Calculated band gap and maximum atomic spin moment of crystals that contain sulfur

The calculations cover 7 crystals that contain sulfur. They were run with vdW-DF-cx in SIESTA 5.4.2. The table collects the resulting band gap and maximum atomic spin moment. The geometries come from an earlier relaxation with PBEsol. The column for mean atomic mass comes from the chemical formula alone.

```
crystal            mean atomic mass (u)  band gap (eV)  max. spin moment of an atom (μB)
LiVS2 (R-3m)                       30.5            0.0                               1.5
LiFeS2 (C2/m)                      31.7            0.0                               1.0
Mg2Mn3AlS8 (R-3m)                  35.5            0.0                               2.1
MnS (Cmc2_1)                       43.5            1.2                               4.1
RbMnCuS2 (I-4m2)                   53.6            1.3                               3.7
MnCu2SnS4 (I-42m)                  53.6            0.0                               4.1
CrAgS2 (R3m)                       56.0            0.5                               3.0
```

Crystals with a higher mean atomic mass mostly have a larger maximum atomic spin moment as well. This is a tendency, not a strict rule. Compare CrAgS2 with MnS. The mean atomic mass of CrAgS2 is higher, 56.0 u against 43.5 u. But the maximum atomic spin moment of CrAgS2 is smaller, 3.0 μB against 4.1 μB. The 4 crystals that contain manganese have a mean maximum atomic spin moment of 3.5 μB. The others have a mean of 1.8 μB. Not every crystal in this list is known to be makeable. Calculations of this kind do not settle that. A few exist only on paper.